# Calculated band gaps of crystals that contain gallium

Calculated band gaps for 16 crystals that contain gallium. Method: PBEsol. Code: ABINIT 10.8.3. Not computed: mean atomic mass. It is fixed by the formula.

```
crystal        structure  band gap (eV)  mean atomic mass (u)
AlGaIn2As4           R3m           0.00                    78
GaN              WC type           0.00                    42
AlGaAsP              R3m           1.16                    51
GaPt3         Cu3Au type           0.00                   164
GaIn3N4             P3m1           0.00                    59
AlGaIn4N6             P3           0.45                    53
Sc2GaN3            P-3m1           0.73                    34
Al2GaAs3            P3m1           1.06                    58
Al2Ga4As5P            Cm           0.92                    62
AlGa2AsN2           P3m1           0.00                    45
Ga2O3             Cmc2_1           2.55                    37
GaIn3As3P           Pmm2           0.00                    84
Al3Ga2N5             R3m           2.84                    29
Al9Ga2InN12         P31m           2.70                    28
Al4GaAsP4             Cm           1.35                    38
Mg2Sc2AlGaO8          Pm           3.66                    26
```

Most crystals here follow one pattern. The larger the band gap, the lower the mean atomic mass. A few break it. Al2Ga4As5P and GaN go against this. Band gap: 0.92 eV for Al2Ga4As5P, 0.00 eV for GaN. Mean atomic mass: 62 u for Al2Ga4As5P, 42 u for GaN. So Al2Ga4As5P has the larger band gap but the higher mean atomic mass.

With PBEsol, calculated band gaps usually fall below measured ones.